**Screening of crystals that contain oxygen: band gap on the k-point mesh and volume per atom**

The table below lists the band gap on the k-point mesh and volume per atom of 8 crystals that contain oxygen, calculated with PBE+U in VASP 6.6.1. Gaps under 0.1 eV are given as zero.

| crystal | structure | gap on the k-point mesh (eV) | volume per atom (Å³) |
|---|---|---|---|
| CoIr3O6 | Cmmm | 0.0 | 11.5 |
| Ga7NiBi4O18 | P2 | 0.6 | 13.5 |
| LuZn4FeO7 | P6_3/mmc | 0.9 | 12.5 |
| Sr3V2NiO9 | P-3m1 | 1.5 | 12.0 |
| VAg2O3F | C2/c | 1.6 | 15.6 |
| Fe3CoSb8O16 | C222 | 1.9 | 16.5 |
| Cs2CoSe2O6 | C2/m | 3.1 | 18.4 |
| Ta2Ni3O8 | P-1 | 3.3 | 11.1 |

Taken across the table, volume per atom and band gap on the k-point mesh vary without any evident pattern between them. Among the crystals in the table, Cs2CoSe2O6 has the largest volume per atom, at 18.4 Å³, and Ta2Ni3O8 has the smallest volume per atom, at 11.1 Å³. The 3 crystals that contain nickel have a mean volume per atom of 12.2 Å³, compared with 14.9 Å³ for the remaining ones.